Calculated density and volume per atom for crystals that contain phosphorus

The table lists the density and volume per atom of 10 crystals that contain phosphorus, calculated with PBE in VASP. Mean atomic masses need no calculation of the kind above. They are read off the chemical formula.

```
crystal	structure	density (g/cm³)	mean atomic mass (u)	volume per atom (Å³)
GeP5	P-6m2	2.9	37.92	22.01
SiP7	P-3m1	3.1	30.61	16.52
Al3TlP4	Pm	3.8	51.15	22.49
Al2B3P5	C2	2.7	24.13	14.96
Ca3AsP	Pm-3m	2.5	45.23	30.35
RuP	Pnma	8.1	66.02	13.55
Ga3As2P	Cm	4.7	65.00	22.73
CuP	zinc blende	4.4	47.26	17.64
CuP	rock salt	5.5	47.26	14.23
Be3SbP	Pm-3m	3.9	35.95	15.22
```

The density is highest for RuP, at 8.1 g/cm³, and lowest for Ca3AsP, at 2.5 g/cm³. Compared pair by pair, the crystal whose density is higher usually has the higher mean atomic mass too. SiP7 and Ca3AsP run counter to this tendency. The density of SiP7 (3.1 g/cm³) exceeds that of Ca3AsP (2.5 g/cm³), whereas the mean atomic mass of SiP7 (30.61 u) is lower than that of Ca3AsP (45.23 u). The volume per atom is 30.35 Å³ for Ca3AsP and 16.52 Å³ for SiP7. This difference more than makes up for the heavier atoms of Ca3AsP, which is why Ca3AsP has the lower density.